## Computed electron affinity and band gap across films that contain gallium

Calculations with PBEsol in VASP give the electron affinity and band gap of 7 films that contain gallium, collected in the table below.

\begin{tabular}{lrrrr}
\hline
crystal & crystal structure & film & electron affinity (eV) & band gap (eV) \\
\hline
ScGaN2(010) & Pmc2\_1 & 11.8 Å & 2.165 & 1.70 \\
CaGaAgSb2(11-20) & P3m1 & 4.5 Å & 3.568 & 1.05 \\
AlGaBi2(11-20) & P3m1 & 4.5 Å & 3.637 & 1.12 \\
Al2GaSb3(100) & Imm2 & 4.4 Å & 3.768 & 1.28 \\
Ga2SbAs(11-20) & R3m & 10.4 Å & 4.152 & 0.54 \\
GaAs(110) & zinc blende & 14.1 Å & 4.221 & 0.68 \\
GaAgO2(11-20) & R-3m & 4.5 Å & 4.431 & 0.91 \\
\hline
\end{tabular}

As a rule, the electron affinity falls as the band gap rises in this table. Not every pair fits. With a band gap of 1.28 eV, Al2GaSb3(100) is ahead of CaGaAgSb2(11-20) at 1.05 eV, but its electron affinity of 3.768 eV is larger than the 3.568 eV of CaGaAgSb2(11-20). Looking at electron affinity alone, GaAgO2(11-20) leads with 4.431 eV, and ScGaN2(010) trails with 2.165 eV.